For 8 crystals that contain zinc, the table gives the band gaps as calculated with B3LYP in Quantum ESPRESSO. The crystal structures had been relaxed with PBEsol beforehand. The mean atomic mass comes from the formula alone, not from the calculations.

```
crystal               mean atomic mass (u)  band gap (eV)
Rb4ZnP2 (R-3m)                        67.0          1.864
Rb2K2ZnP2 (R3m)                       53.8          1.985
ZnO (zinc blende)                     40.7          2.654
K4ZnP2 (R-3m)                         40.5          2.123
Na4ZnCdS4 (I222)                      39.8          3.478
V2ZnCdO7 (C2)                         35.6          4.134
Na2ZnS2 (Ibam)                        35.1          3.958
LiZnP (half-Heusler)                  34.4          2.542
```

- A higher mean atomic mass generally goes with a smaller band gap.
- Na4ZnCdS4 and LiZnP run against this tendency. Na4ZnCdS4 has the higher mean atomic mass, 39.8 u against 34.4 u, but its band gap, 3.478 eV, is larger than the 2.542 eV of LiZnP.
- The band gap ranges from 1.864 eV for Rb4ZnP2 to 4.134 eV for V2ZnCdO7.